**Calculated band gaps for crystals that contain barium**

Here are 9 crystals that contain barium with their band gaps. The values come from PBE calculations run in SIESTA. These runs start from structures that r2SCAN had already relaxed. Mean atomic mass comes from the formula alone, not from the calculations.

| crystal | structure | band gap (eV) | mean atomic mass (u) |
|---|---|---|---|
| Ba2TaBiO6 | C2/m | 2.52 | 76 |
| Ba2TiSnO6 | P4/mmm | 2.30 | 54 |
| BaSr2Ti4PbO12 | P4/mmm | 1.83 | 45 |
| BaFe2S4 | I4/m | 0.63 | 54 |
| Ba2ScNbO6 | P4/mmm | 0.51 | 51 |
| Ba2NbPbO6 | Amm2 | 0.00 | 67 |
| Ba2LaCu3O7 | Pmmm | 0.00 | 55 |
| Ba2TiNbO6 | P4/mmm | 0.00 | 51 |
| BaPt5 | P6/mmm | 0.00 | 185 |

For the 3 crystals that contain niobium, the band gap averages 0.17 eV. The others average 1.21 eV. I don't see any clear relation between band gap and mean atomic mass in this table.